This table contains calculated values of mean nearest-neighbour distance and band gap for 11 crystals that contain selenium. The calculations used PBE+D3(BJ) and were carried out in SIESTA. The mean atomic mass follows from the chemical formula and is therefore not an output of the calculations.

```
crystal,structure,mean nearest-neighbour distance (Å),mean atomic mass (u),band gap (eV)
HgPbTeSe,R3m,2.79,153.59,0.7
Na2SeO4,Fddd,1.89,26.99,2.9
MgZn3Sn2Se3S3,P31m,2.47,65.91,0.5
CdHgTeSe,Pmm2,2.72,129.89,0.0
In4Se3S,Cm,2.64,91.03,0.3
Sb2Se3,R-3m,2.87,96.09,0.0
Se2S,C2,2.32,63.33,0.7
MgZn2HgSe4,Pmm2,2.50,83.94,1.0
Hg2TeSe,P-4m2,2.73,151.94,0.0
Sb2Te2Se,R-3m,3.01,115.54,0.0
AlGaIn2Se6,P-6m2,2.59,80.02,0.0
```

In general, where the mean atomic mass is higher, the mean nearest-neighbour distance is larger too. HgPbTeSe and Sb2Te2Se deviate from this tendency. HgPbTeSe has the higher mean atomic mass of the two (153.59 u against 115.54 u), yet its mean nearest-neighbour distance is smaller than that of Sb2Te2Se (2.79 Å against 3.01 Å). The largest mean nearest-neighbour distance in the table belongs to Sb2Te2Se (3.01 Å), the smallest to Na2SeO4 (1.89 Å).